### Calculated Fermi velocities for crystals of four elements

Below you find the Fermi velocities for 8 crystals of four elements. The numbers are calculated values. We used PBE in CP2K 2026.2. Before these calculations, the structures had been relaxed with PBEsol. The column for mean atomic mass needs no calculation. The formula gives it directly.

| crystal | structure | mean atomic mass (u) | mean Fermi velocity (×10⁵ m/s) |
|---|---|---|---|
| NiCuAuSn | F-43m | 109.5 | 7.06 |
| ZnHgSeO | P3m1 | 90.2 | 2.83 |
| MnCrBiP | P3m1 | 86.7 | 3.21 |
| LuYPCl | R3m | 82.6 | 5.19 |
| MnCrSbP | P3m1 | 64.9 | 3.53 |
| MnCrAsP | P3m1 | 53.2 | 3.18 |
| ZrNbCN | R3m | 52.5 | 6.77 |
| NbVCN | R3m | 42.5 | 4.65 |

The Fermi velocity and the mean atomic mass do not follow each other in any clear way in this set. The Fermi velocity of MnCrBiP is 3.21 ×10⁵ m/s, that of MnCrAsP is 3.18 ×10⁵ m/s. These are close. Yet the mean atomic mass is 86.7 u for MnCrBiP and 53.2 u for MnCrAsP. The highest Fermi velocity belongs to NiCuAuSn (7.06 ×10⁵ m/s). The lowest Fermi velocity belongs to ZnHgSeO (2.83 ×10⁵ m/s). Look at MnCrAsP 3.18 ×10⁵ m/s, MnCrSbP 3.53 ×10⁵ m/s, MnCrBiP 3.21 ×10⁵ m/s. One element goes down the group, but the Fermi velocity does not change in one direction.